Listed below are 16 point defects in crystals that contain oxygen together with their maximum atomic spin moment and gap between filled and empty levels. These values were obtained from mBJ calculations in VASP 6.6.1. All crystal structures had been relaxed with PBE before the present calculations were made.

| crystal | crystal structure | defect | max. spin moment of an atom (μB) | gap between filled and empty levels (eV) |
|---|---|---|---|---|
| ZrHfO4 | I-4m2 | Bi-doped, cell of 30 atoms | 0.17 | 0.8 |
| AlGaO3 | R-3 | Pb-doped, cell of 40 atoms | 0.25 | 0.7 |
| Al3GaO6 | R3 | Pb-doped, cell of 40 atoms | 0.26 | 0.8 |
| AlGa2InO6 | R3 | Pb-doped, cell of 40 atoms | 0.27 | 0.6 |
| TiSnPb2O6 | I4mm | 16.7% F | 0.38 | 1.0 |
| NaScO2 | R-3m | Sc vacancy, cell of 27 atoms | 0.51 | 0.6 |
| Zn2SiO4 | I-42d | Au-doped, cell of 28 atoms | 0.55 | 1.3 |
| YAl3O6 | C2/m | Al vacancy (6-fold site), cell of 29 atoms | 0.58 | 0.0 |
| Ta2O5 | Cmmm | 5% N | 0.60 | 2.7 |
| SiO2 | rutile | 6.25% N | 0.65 | 3.7 |
| TiSiO4 | Cmmm | Ti vacancy, cell of 23 atoms | 0.71 | 0.1 |
| MgZnO2 | R-3m | Cu-doped, −1.6% biaxial strain in the (0001) plane, cell of 28 atoms | 0.73 | 0.0 |
| ZrO2 | C2/m | 25% Y | 0.74 | 0.9 |
| Mg5Zn2O7 | C2/m | 20% Cu | 0.80 | 2.1 |
| Al2O3 | R-3 | Ce-doped, cell of 40 atoms | 0.86 | 2.0 |
| MgNi2O4 | I4_1/a | In-doped, cell of 28 atoms | 1.31 | 0.0 |

The values of maximum atomic spin moment do not follow those of gap between filled and empty levels in any recognizable pattern here.